**Shear modulus, volume per atom and formation energy of crystals of space group P-1**

Below are 8 crystals of space group P-1. We calculated their shear modulus, volume per atom and formation energy with MACE-MPA-0+D3(BJ), using MACE. The mean atomic mass does not come from the calculations. You can get it from the formula alone.

```
crystal    shear modulus (GPa)  volume per atom (Å³)  formation energy (eV/atom)  mean atomic mass (u)
In2Ge4O11                 23.5                  16.5                     -1.6758                 40.95
HgSbS3                    12.7                  25.2                     -0.0787                 83.71
Hf2SiGeO8                115.3                  10.4                     -2.9873                 48.81
MnReS4                    27.5                  17.5                     -0.6169                 61.56
Ga2Ge4O11                 27.6                  14.8                     -1.8502                 35.64
Al2Ge4O11                 29.4                  14.0                     -2.2129                 30.62
SiGeSn2O8                118.8                  10.4                     -2.1057                 38.84
ZrTiCl8                    7.2                  27.1                     -1.8843                 42.27
```

SiGeSn2O8 has the highest shear modulus in the table, with 118.8 GPa. ZrTiCl8 has the lowest shear modulus, with 7.2 GPa. As a rule, a larger volume per atom comes with a lower shear modulus. There may be exceptions. Not all crystals follow it. MnReS4 has a larger volume per atom than In2Ge4O11, 17.5 Å³ versus 16.5 Å³. Its shear modulus, however, is higher: 27.5 GPa versus 23.5 GPa. In the series Al2Ge4O11 29.4 GPa, Ga2Ge4O11 27.6 GPa, In2Ge4O11 23.5 GPa, one element is replaced by the next one down its group. Each time, the shear modulus decreases. Group the crystals by whether they contain germanium. The 5 that do have a mean shear modulus of 62.9 GPa. Those that do not have a mean of 15.8 GPa.